Calculated values only: mean nearest-neighbour distance and density of 11 crystals of the Cu3Au type, obtained with CP2K 2026.2 at the PBE+D3 level. No calculation lies behind the mean atomic mass. It is fixed by the composition in the formula.

| crystal | mean atomic mass (u) | mean nearest-neighbour distance (Å) | density (g/cm³) |
|---|---|---|---|
| AlCu3 | 54.4 | 2.569 | 7.53 |
| AgAs3 | 83.2 | 2.990 | 7.31 |
| AgSn3 | 116.0 | 3.300 | 7.58 |
| AgSb3 | 118.3 | 3.299 | 7.73 |
| LaIn3 | 120.8 | 3.361 | 7.48 |
| LaSn3 | 123.8 | 3.400 | 7.40 |
| LuIn3 | 129.9 | 3.233 | 9.03 |
| CaBi3 | 166.8 | 3.516 | 9.01 |
| AgPb3 | 182.4 | 3.420 | 10.71 |
| LaPb3 | 190.1 | 3.488 | 10.52 |
| LaBi3 | 191.5 | 3.536 | 10.17 |

In general, mean atomic mass and mean nearest-neighbour distance go up together here, with a few departures. Not every pair fits. LuIn3 has 129.9 u for the mean atomic mass and AgSn3 has 116.0 u, but the mean nearest-neighbour distance of LuIn3 (3.233 Å) is smaller than that of AgSn3 (3.300 Å).